**Calculated Debye temperature and mean nearest-neighbour distance of crystals of space group I-4m2**

Listed here are 10 crystals of space group I-4m2 with their Debye temperature and mean nearest-neighbour distance, all calculated with r2SCAN using VASP.

| crystal | elastic Debye temperature (K) | mean nearest-neighbour distance (Å) |
|---|---|---|
| AlGa2Sb3 | 277.4 | 2.66 |
| In2CuAsTe2 | 217.5 | 2.62 |
| Mg3Hg2Se5 | 193.8 | 2.60 |
| Ga3As2P | 379.3 | 2.41 |
| Al2CuPSe2 | 362.5 | 2.39 |
| Si2Ge | 526.7 | 2.38 |
| Al2GaP3 | 509.4 | 2.37 |
| GaB2PN2 | 968.0 | 1.78 |
| LaNbSi2O8 | 554.2 | 1.74 |
| Ti2SiGeO8 | 706.1 | 1.73 |

At 2.66 Å, the mean nearest-neighbour distance of AlGa2Sb3 is the largest in the table. The mean nearest-neighbour distance of Ti2SiGeO8, at 1.73 Å, is the smallest. Crystals with a larger mean nearest-neighbour distance tend to have a lower Debye temperature. One departure from the tendency involves AlGa2Sb3 and Mg3Hg2Se5. Although AlGa2Sb3 has the larger mean nearest-neighbour distance of the two, at 2.66 Å against 2.60 Å, its Debye temperature of 277.4 K is higher than the 193.8 K of Mg3Hg2Se5.